For 11 point defects in crystals that contain tantalum, I calculated the density of states near the Fermi level and defect formation energy with PBEsol in CP2K, and the results are in the table below.

| crystal | crystal structure | defect | DOS within 0.4 eV of the Fermi level (states/eV per atom) | defect formation energy (eV) |
|---|---|---|---|---|
| ZrTaC2 | R-3m | Ta vacancy, cell of 27 atoms | 0.3 | 7.1 |
| Ta3WMo3 | R3m | Ta vacancy (site 3 of 3), cell of 27 atoms | 0.7 | 5.0 |
| TaNb2N3 | P-6m2 | Nb vacancy, +1.5% biaxial strain in the (0001) plane, cell of 23 atoms | 0.3 | 3.9 |
| TaNb5C2N4 | Cm | Nb vacancy (site 5 of 5), cell of 23 atoms | 0.3 | 3.7 |
| TaNi5 | F-43m | Ni-on-Ta antisite, cell of 24 atoms | 1.3 | 1.9 |
| Hf2TaC3 | P-3m1 | C vacancy (next to 6 Hf), cell of 23 atoms | 0.2 | 1.5 |
| TaNbW2 | P2/m | Nb-on-W antisite, cell of 32 atoms | 0.7 | 0.1 |
| TiTaSi4 | Amm2 | Si vacancy (site 2 of 4), cell of 29 atoms | 0.3 | -0.2 |
| TaNb4N5 | P-6m2 | Ta-on-Nb antisite (site 1 of 2), cell of 40 atoms | 0.1 | -0.2 |
| Ta6GeSn | Pm-3 | Ta-on-Sn antisite, cell of 32 atoms | 0.9 | -0.8 |
| Ta6O | C2/m | N interstitial, cell of 29 atoms | 0.5 | -2.5 |

- In terms of density of states near the Fermi level, the range runs from 0.1 states/eV per atom for the Ta-on-Nb antisite in TaNb4N5 up to 1.3 states/eV per atom for the Ni-on-Ta antisite in TaNi5.
- The defect formation energy and the density of states near the Fermi level don't seem to be related in any clear way here.
- Taking the 3 crystals that contain nitrogen, the mean density of states near the Fermi level is 0.2 states/eV per atom, against 0.6 states/eV per atom for the rest.

These are neutral defects. The energies assume the atoms are exchanged with the pure elements.